Each row gives one of 6 films with (001) faces that contain gold. The columns hold the mean nearest-neighbour distance, work function, surface energy and density of states near the Fermi level, as calculated with PBE in GPAW 26.7.0.

<table>
<tr><th>crystal</th><th>crystal structure</th><th>film</th><th>mean nearest-neighbour distance (Å)</th><th>work function (eV)</th><th>surface energy (J/m²)</th><th>DOS within 0.2 eV of the Fermi level (states/eV per atom)</th></tr>
<tr><td>Fe2CuAuBi2(001)</td><td>P-4m2</td><td>15.2 Å</td><td>2.7135</td><td>3.9</td><td>0.449</td><td>1.0</td></tr>
<tr><td>ScAu2(001)</td><td>I4/mmm</td><td>8.8 Å</td><td>2.9060</td><td>4.8</td><td>1.379</td><td>0.9</td></tr>
<tr><td>AuSn4(001)</td><td>Ccce</td><td>13.3 Å</td><td>2.8360</td><td>4.2</td><td>0.443</td><td>0.6</td></tr>
<tr><td>Au2Pd(001)</td><td>I4/mmm</td><td>11.8 Å</td><td>2.8365</td><td>5.2</td><td>0.918</td><td>0.4</td></tr>
<tr><td>GaAu(001)</td><td>Pnma</td><td>9.7 Å</td><td>2.6568</td><td>4.2</td><td>0.774</td><td>0.4</td></tr>
<tr><td>Au(001)</td><td>bcc</td><td>11.6 Å</td><td>2.8458</td><td>4.9</td><td>1.012</td><td>0.3</td></tr>
</table>

The surface energy and the mean nearest-neighbour distance tend to rise together. Some crystals do not follow this. Compare GaAu(001) with AuSn4(001). The surface energy of GaAu(001) is higher, at 0.774 J/m² versus 0.443 J/m². Its mean nearest-neighbour distance, at 2.6568 Å versus 2.8360 Å, is smaller all the same.